Formation energy, mean nearest-neighbour distance and density in crystals of space group P2_1/m

The table lists the formation energy, mean nearest-neighbour distance and density of 7 crystals of space group P2_1/m, all calculated with PBEsol in GPAW.

| crystal | formation energy (eV/atom) | mean nearest-neighbour distance (Å) | density (g/cm³) |
|---|---|---|---|
| RuRe3 | 0.0599 | 2.6716 | 19.143 |
| Ga6Se7 | −0.4472 | 2.5464 | 5.862 |
| In6Se7 | −0.4793 | 2.7157 | 6.307 |
| NiPdSi2 | −0.5767 | 2.3297 | 6.913 |
| Pd4Si3Ge | −0.5882 | 2.4460 | 8.113 |
| Al6Se7 | −0.6465 | 2.5306 | 4.427 |
| ZrHfO4 | −3.5249 | 2.0705 | 8.422 |

The mean nearest-neighbour distance and the formation energy mostly go up together in this table. Compare Al6Se7 and NiPdSi2. The mean nearest-neighbour distance of Al6Se7 is larger, 2.5306 Å against 2.3297 Å, but its formation energy is lower: −0.6465 eV/atom against −0.5767 eV/atom. The mean nearest-neighbour distance ranges from 2.0705 Å for ZrHfO4 to 2.7157 Å for In6Se7.